Computed band gap and volume per atom of selected crystals that contain beryllium

We calculated the band gap and volume per atom of 11 crystals that contain beryllium with PBEsol, using the unnamed code. The results are collected in the table. Mind that the mean atomic mass is not calculated here. It is fixed by the chemical formula.

```json
[
  {"crystal": "BeBr2 (CdCl2 type)", "mean atomic mass (u)": 56, "band gap (eV)": 3.80, "volume per atom (Å³)": 20.0},
  {"crystal": "BeS (zinc blende)", "mean atomic mass (u)": 21, "band gap (eV)": 2.91, "volume per atom (Å³)": 14.2},
  {"crystal": "BeC2 (I4/mmm)", "mean atomic mass (u)": 11, "band gap (eV)": 2.14, "volume per atom (Å³)": 10.1},
  {"crystal": "BeTe (wurtzite)", "mean atomic mass (u)": 68, "band gap (eV)": 2.14, "volume per atom (Å³)": 22.0},
  {"crystal": "Be2C (antifluorite)", "mean atomic mass (u)": 10, "band gap (eV)": 1.08, "volume per atom (Å³)": 6.7},
  {"crystal": "BeS (rock salt)", "mean atomic mass (u)": 21, "band gap (eV)": 0.95, "volume per atom (Å³)": 12.1},
  {"crystal": "Be5Pt (F-43m)", "mean atomic mass (u)": 40, "band gap (eV)": 0.16, "volume per atom (Å³)": 8.7},
  {"crystal": "Be3BiSb (Pm-3m)", "mean atomic mass (u)": 72, "band gap (eV)": 0.00, "volume per atom (Å³)": 20.2},
  {"crystal": "CaBe (CsCl type)", "mean atomic mass (u)": 25, "band gap (eV)": 0.00, "volume per atom (Å³)": 21.1},
  {"crystal": "Be2Si (Fm-3m)", "mean atomic mass (u)": 15, "band gap (eV)": 0.00, "volume per atom (Å³)": 12.1},
  {"crystal": "CaBe (P4/mmm)", "mean atomic mass (u)": 25, "band gap (eV)": 0.00, "volume per atom (Å³)": 21.1}
]
```

There is a tendency for the volume per atom to be larger when the mean atomic mass is higher. The tendency does not hold for Be5Pt and BeS (zinc blende). With 40 u against 21 u, Be5Pt has the higher mean atomic mass, but with 8.7 Å³ against 14.2 Å³, its volume per atom is smaller. No crystal in the table exceeds the volume per atom of BeTe, which is 22.0 Å³, and none falls below that of Be2C, which is 6.7 Å³.